### Computed effective electron mass, minimum optical phonon frequency and effective hole mass of crystals of space group P4/mmm

The following values are calculated, not measured: effective electron mass, minimum optical phonon frequency and effective hole mass for 12 crystals of space group P4/mmm, obtained with PBEsol in VASP.

<table>
<tr><th>crystal</th><th>electron mass (mₑ)</th><th>min. optical phonon at Γ (cm⁻¹)</th><th>hole mass (mₑ)</th></tr>
<tr><td>Tl2IBr</td><td>0.31</td><td>14.26</td><td>0.3</td></tr>
<tr><td>Mg2SeS</td><td>0.31</td><td>92.07</td><td>0.4</td></tr>
<tr><td>BaSr2Hf3O9</td><td>0.46</td><td>12.18</td><td>1.3</td></tr>
<tr><td>Ba3ZnP2O</td><td>0.43</td><td>−127.14</td><td>0.3</td></tr>
<tr><td>Rb2MgZnF6</td><td>0.52</td><td>91.41</td><td>1.2</td></tr>
<tr><td>LiAuCl2</td><td>0.27</td><td>−131.51</td><td>0.8</td></tr>
<tr><td>LaAl2BiO6</td><td>0.41</td><td>−126.46</td><td>1.1</td></tr>
<tr><td>CsRbPb2Br6</td><td>0.19</td><td>−33.21</td><td>0.1</td></tr>
<tr><td>ZrPbSeO2</td><td>0.13</td><td>−193.75</td><td>0.2</td></tr>
<tr><td>BaSr2Zr3O9</td><td>0.49</td><td>−64.17</td><td>1.3</td></tr>
<tr><td>CsMg4As2P</td><td>0.33</td><td>40.53</td><td>1.0</td></tr>
<tr><td>NaTlI2</td><td>0.43</td><td>23.50</td><td>0.6</td></tr>
</table>

On the whole, the effective electron mass follows the effective hole mass: where the effective hole mass is larger, the effective electron mass is usually larger too. An exception is LiAuCl2: its effective hole mass (0.8 mₑ) is larger than that of Ba3ZnP2O (0.3 mₑ), yet its effective electron mass (0.27 mₑ) is smaller than that of Ba3ZnP2O (0.43 mₑ).

Any negative entry among the phonon frequencies represents an imaginary mode. Its presence means that this form of the structure is not stable.